This table collects bulk modulus, maximum zone-centre phonon frequency without LO shift, formation energy and shear modulus for 14 crystals of space group Cmmm, all obtained from SevenNet-0 calculations in SevenNet.

| crystal | bulk modulus (GPa) | max. phonon at Γ, no LO shift (cm⁻¹) | formation energy (eV/atom) | shear modulus (GPa) |
|---|---|---|---|---|
| TiSiO4 | 239.58 | 843.22 | -2.815 | 136.3 |
| IrRuO4 | 246.88 | 633.67 | -0.918 | 58.6 |
| Ru3PbO8 | 181.98 | 602.26 | -0.976 | 56.5 |
| FeNi6Pt | 212.72 | 260.04 | -0.009 | 55.7 |
| FeNi9Pt2 | 209.61 | 252.04 | -0.012 | 54.6 |
| Al6CoNiRu4 | 169.35 | 329.56 | -0.703 | 53.9 |
| Zn2SiO4 | 160.79 | 819.88 | -1.830 | 47.9 |
| CoNiRu2Si4 | 179.42 | 301.34 | -0.481 | 30.8 |
| Zr2VW3 | 208.56 | 296.46 | -0.008 | 26.8 |
| Na2YSe2F | 49.44 | 290.20 | -1.897 | 23.7 |
| Ni3RuSi8 | 138.47 | 322.92 | -0.396 | 14.8 |
| Ni3PdSi8 | 138.27 | 327.69 | -0.338 | 13.0 |
| Ba2Br2O | 30.68 | 338.96 | -2.408 | 12.4 |
| MgSn3 | 40.60 | 85.67 | -0.030 | 2.8 |

The extremes of formation energy are -0.008 eV/atom for Zr2VW3 and -2.815 eV/atom for TiSiO4. As a rule, the maximum zone-centre phonon frequency without LO shift is lower for the crystals whose formation energy is higher. Al6CoNiRu4 departs from the tendency relative to Na2YSe2F: a higher formation energy (-0.703 eV/atom against -1.897 eV/atom) with a higher maximum zone-centre phonon frequency without LO shift (329.56 cm⁻¹ against 290.20 cm⁻¹).